Crystals that contain potassium: volume per atom and density

Below are volume per atom and density of 11 crystals that contain potassium. None of the values is measured. They were computed in VASP with SCAN. The mean atomic mass is not a calculated result. It follows from the formula.

| crystal | structure | volume per atom (Å³) | density (g/cm³) | mean atomic mass (u) |
|---|---|---|---|---|
| KCu4S3 | P4/mmm | 17.1 | 4.735 | 48.68 |
| K2PtF6 | P-3m1 | 14.3 | 4.982 | 43.03 |
| KLaTa2O6 | Fm-3m | 12.9 | 8.168 | 63.59 |
| KB3H3 | Fm-3m | 11.9 | 1.484 | 10.65 |
| K2Te | antifluorite | 45.4 | 2.511 | 68.60 |
| KNa3Te2 | P-4m2 | 35.0 | 2.873 | 60.54 |
| KBaI2Br | P4/mmm | 56.1 | 3.021 | 102.03 |
| KNbO3 | R3m | 13.2 | 4.528 | 36.00 |
| KNa3Te2O6 | P-3 | 16.0 | 3.964 | 38.27 |
| KI | rock salt | 44.0 | 3.136 | 83.00 |
| K2TeO3 | P-3 | 19.8 | 3.542 | 42.30 |

Sorting by mean atomic mass roughly sorts by volume per atom too. The crystals with a higher mean atomic mass mostly show a larger volume per atom. Not every pair fits. For KLaTa2O6, the mean atomic mass is 63.59 u, higher than the 42.30 u of K2TeO3. Its volume per atom of 12.9 Å³ is smaller than the 19.8 Å³ of K2TeO3. No crystal here exceeds KBaI2Br in volume per atom, at 56.1 Å³. None falls below KB3H3, at 11.9 Å³. The 4 crystals that contain oxygen have a mean volume per atom of 15.5 Å³. The others average 32.0 Å³.